The defect formation energy and maximum shift of a host atom of 12 point defects in crystals that contain ruthenium are given below. These values come from calculations with PET-OMAD-S in UPET 0.3.1.

| crystal | crystal structure | defect | defect formation energy (eV) | max. shift of a host atom (Å) |
|---|---|---|---|---|
| PtRu3 | Cu3Au type | Ru-on-Pt antisite, cell of 32 atoms | -0.067 | 0.0 |
| AlGa5Ru6 | Pmmm | Ru vacancy (next to 8 Ga), cell of 23 atoms | 0.229 | 0.0 |
| TaRu3 | Cu3Au type | Ru-on-Ta antisite, cell of 32 atoms | 0.683 | 0.1 |
| NbIrRu2 | P4/mmm | Ru-on-Ir antisite, cell of 32 atoms | 0.797 | 0.0 |
| SrHfRu2Si2 | P4mm | Si-on-Ru antisite, cell of 24 atoms | 1.331 | 0.1 |
| Al4RhRu3 | Im-3m | Ru vacancy, cell of 31 atoms | 1.508 | 0.0 |
| NiRu | R-3m | Ru vacancy, cell of 31 atoms | 1.679 | 0.1 |
| Ti5Ru4W | P4/mmm | W vacancy, cell of 39 atoms | 1.756 | 0.0 |
| NiRuSiGe | P2_1 | Si-on-Ru antisite, cell of 32 atoms | 2.893 | 0.3 |
| RuO2 | P4_2/mnm | N interstitial, +1% biaxial strain in the (001) plane, cell of 25 atoms | 3.473 | 1.0 |
| NbRu6Mo | P4/mmm | Mo vacancy, +2% biaxial strain in the (001) plane, cell of 31 atoms | 4.023 | 0.1 |
| Ru | fcc | Ru interstitial, cell of 37 atoms | 6.770 | 1.1 |

Next we compare the defect formation energy with the maximum shift of a host atom. Crystals with a higher defect formation energy mostly have a larger maximum shift of a host atom as well. An exception to the trend: the W vacancy in Ti5Ru4W has a higher defect formation energy than the Ru-on-Ta antisite in TaRu3 (1.756 eV against 0.683 eV), but a smaller maximum shift of a host atom (0.0 Å against 0.1 Å). Of all the crystals, the Ru interstitial in Ru has the highest defect formation energy, with 6.770 eV. At the other end stands the Ru-on-Pt antisite in PtRu3, with -0.067 eV.